## Crystals of space group P3m1 that contain phosphorus, static permittivity and elastic constant C44

This entry collects static permittivity and elastic constant C44 of 9 crystals of space group P3m1 that contain phosphorus. We calculated everything with PBE, using VASP.

\begin{tabular}{lrr}
\hline
crystal & static relative permittivity & C44 (GPa) \\
\hline
AlBPN & 10.3 & 80.8 \\
GaAlP2 & 11.6 & 39.2 \\
Al2InP3 & 11.5 & 35.7 \\
Al2AsP & 11.0 & 34.5 \\
ScAlP2 & 12.6 & 10.9 \\
Mg2PBr & 13.2 & 8.0 \\
Mg2PI & 13.6 & 7.4 \\
Mg2PCl & 14.3 & 6.7 \\
YAlP2 & 12.3 & 1.0 \\
\hline
\end{tabular}

There is a general tendency for a higher static permittivity to come with a lower elastic constant C44. GaAlP2 and Al2AsP don't fit this. The static permittivity of GaAlP2 is higher (11.6 vs. 11.0), but its elastic constant C44 of 39.2 GPa is higher than the 34.5 GPa of Al2AsP. Same story for Mg2PBr versus YAlP2. The static permittivity of Mg2PBr is higher, 13.2 compared with 12.3, but its elastic constant C44 is higher, at 8.0 GPa against 1.0 GPa for YAlP2. The static permittivity of Mg2PCl is highest in the table at 14.3, while that of AlBPN is lowest at 10.3. The static permittivity shows no steady trend down the group: Mg2PCl 14.3, Mg2PBr 13.2, Mg2PI 13.6.